The table below lists the Debye temperature and minimum optical phonon frequency of 16 crystals with the half-Heusler structure, all calculated with PBEsol in CP2K 2026.2.

```
crystal  elastic Debye temperature (K)  min. optical phonon at Γ (cm⁻¹)
NbCoSi                             552                              291
TiCoSi                             436                              220
CaAuSb                             230                              109
TiNiGe                             496                              248
TaFeSb                             365                              182
YPtAs                              250                              130
NbFeBi                             294                              180
LuPdSb                             264                              147
HfPtSi                             316                              187
VCoSi                              619                              306
TaCoSi                             471                              271
CaAuAs                             199                              103
LuNiSb                             317                              159
TaCoSn                             355                              181
ZnCuP                              314                              123
NbFeP                              550                              296
```

The minimum optical phonon frequency and the Debye temperature go roughly hand in hand: a higher minimum optical phonon frequency usually comes with a higher Debye temperature. An exception is found in LuPdSb and ZnCuP, where the crystal with the higher minimum optical phonon frequency, LuPdSb (147 cm⁻¹ against 123 cm⁻¹), has the lower Debye temperature, 264 K against 314 K. The series VCoSi 619 K, NbCoSi 552 K, TaCoSi 471 K replaces a single element by the next one down its group, and each step lowers the Debye temperature.